For 10 single layers that contain selenium, rev-vdW-DF2 calculations in CP2K yield the band gap and effective hole mass shown in the table. Before these runs, PBE+D3(BJ) relaxes each crystal structure.

```
crystal     band gap (eV)  hole mass (mₑ)
WMoTeSe3             1.35           0.591
ZnSnSe2              1.33           0.229
ZrSeS                0.60           0.197
Cu2WSe2S2            1.46           0.492
MoSe2                1.57           0.629
WSeS                 1.79           0.469
ZrHf2Se4S2           0.56           0.184
W2MoSe3S3            1.70           0.515
Hf3Se2S4             0.87           0.220
HfSe2                0.62           0.177
```

A larger band gap usually goes with a larger effective hole mass in this set. The trend fails for WSeS against WMoTeSe3: WSeS leads in band gap (1.79 eV against 1.35 eV), but its effective hole mass is smaller (0.469 mₑ against 0.591 mₑ). At 0.629 mₑ, the effective hole mass of MoSe2 is the largest in the set. HfSe2 has the smallest, 0.177 mₑ.